Iodine-doped crystals: maximum atomic spin moment and gap between filled and empty levels

All 6 iodine-doped crystals in the table were run with r2SCAN+D3(BJ) in VASP, and the columns give maximum atomic spin moment and gap between filled and empty levels.

| crystal | crystal structure | defect | max. spin moment of an atom (μB) | gap between filled and empty levels (eV) |
|---|---|---|---|---|
| BiS2 | C2/m | I-doped, cell of 36 atoms | 0.38 | 0.76 |
| MoS2 | R3m | I-doped, cell of 48 atoms | 0.24 | 0.00 |
| Ga3InS4 | P3m1 | I-doped, cell of 32 atoms | 0.09 | 0.00 |
| GaInSeS | R3m | I-doped, cell of 32 atoms | 0.08 | 0.00 |
| Al2TeSe | P3m1 | I-doped, cell of 32 atoms | 0.06 | 0.23 |
| Al8Se7S | Pm | I-doped, cell of 32 atoms | 0.06 | 0.33 |

Maximum atomic spin moment and gap between filled and empty levels show no clear relation here.